Comparison of films with (101) faces by density of states near the Fermi level, work function and maximum atomic spin moment

Below are 6 films with (101) faces with their density of states near the Fermi level, work function and maximum atomic spin moment, each calculated in CP2K using PBE. The geometries are those relaxed beforehand with PBEsol.

| crystal | crystal structure | film | DOS within 0.2 eV of the Fermi level (states/eV per atom) | work function (eV) | max. spin moment of an atom (μB) |
|---|---|---|---|---|---|
| SrCo2P2(101) | I4/mmm | 7.1 Å | 0.54 | 4.22 | 0.0 |
| LaCo2P2(101) | I4/mmm | 7.1 Å | 0.59 | 4.22 | 0.0 |
| Al2Fe3Ni5(101) | – | 10 Å, Al at the surface | 0.64 | 4.57 | 2.7 |
| MnSn2(101) | I4/mcm | 8.2 Å | 0.64 | 4.33 | 3.3 |
| Fe2B(101) | I4/mcm | 6.4 Å | 0.71 | 3.94 | 2.7 |
| BaMn2P2(101) | I4/mmm | 7.2 Å | 0.75 | 3.95 | 3.2 |

Crystals that contain phosphorus (3 in the table) average 1.1 μB in maximum atomic spin moment, against 2.9 μB for the others. Sorting by maximum atomic spin moment roughly sorts by density of states near the Fermi level too: the larger the maximum atomic spin moment, the higher the density of states near the Fermi level, on the whole. Compare MnSn2(101) with Fe2B(101): the maximum atomic spin moment of MnSn2(101) is larger at 3.3 μB (against 2.7 μB), but its density of states near the Fermi level of 0.64 states/eV per atom is lower than the 0.71 states/eV per atom of Fe2B(101).